# Computed band gaps for crystals that contain selenium

For 6 crystals that contain selenium, the following table gives the band gaps as calculated with RS-DDH in VASP. The atomic positions and cell shapes were relaxed in advance, using HSE06+D3. The mean atomic mass is not a result of the calculations. It follows directly from the formula.

| crystal | structure | band gap (eV) | mean atomic mass (u) |
|---|---|---|---|
| MgAl2Se4 | R-3m | 2.7 | 56.31 |
| Se2C | Pbcn | 4.2 | 56.65 |
| MgSc2Se4 | R-3m | 2.8 | 61.44 |
| MgGa2Se4 | R-3m | 1.6 | 68.52 |
| GaSe | P-6m2 | 1.9 | 74.35 |
| Sb2Se3 | Pnma | 1.3 | 96.09 |

As a rule of thumb, the band gap tends to be smaller where the mean atomic mass is higher. There are exceptions. Se2C goes against this: its mean atomic mass is higher than that of MgAl2Se4 (56.65 u against 56.31 u), yet its band gap is larger (4.2 eV against 2.7 eV).

The band gap ranges from 1.3 eV for Sb2Se3 up to 4.2 eV for Se2C. MgAl2Se4 and Se2C are almost twins in mean atomic mass (56.31 u and 56.65 u) but not in band gap, where they reach 2.7 eV and 4.2 eV.